Minimum direct gap and electron affinity of films that contain antimony

The table summarizes the minimum direct gap and electron affinity computed for 11 films that contain antimony, using the LDA method as implemented in CP2K 2026.2. All calculations were carried out on structures previously relaxed with PBEsol.

| crystal | crystal structure | film | minimum direct gap (eV) | electron affinity (eV) |
|---|---|---|---|---|
| Al4Sb3As(010) | Cm | 4.3 Å | 1.7 | 3.90 |
| InAlSb2(11-20) | P3m1 | 8.9 Å | 1.4 | 4.06 |
| AlGa2InSb4(11-20) | P3m1 | 4.4 Å | 1.3 | 3.96 |
| Ga5SbAs2P2(010) | Cm | 8.0 Å | 1.1 | 4.18 |
| Ca2SbCl(11-20) | P3m1 | 11.4 Å | 1.1 | 3.02 |
| InSb(11-20) | wurtzite | 9.2 Å | 1.0 | 3.93 |
| GaInSbP(11-20) | P3m1 | 6.3 Å | 1.0 | 4.64 |
| Mg4AlSb(11-20) | R-3m | 4.7 Å | 0.6 | 3.55 |
| GaSb(10-10) | wurtzite | 14.9 Å | 0.5 | 4.20 |
| K3Sb(0001) | P6_3/mmc | 21.4 Å | 0.5 | 2.12 |
| GaInSb2(11-20) | R3m | 11.2 Å | 0.5 | 4.19 |

The largest electron affinity is found for GaInSbP(11-20) (4.64 eV), the smallest for K3Sb(0001) (2.12 eV). For the crystals considered here, minimum direct gap and electron affinity vary largely independently of each other. Averaged over the 5 crystals that contain gallium, the electron affinity amounts to 4.23 eV. The average over the rest of the table is 3.43 eV.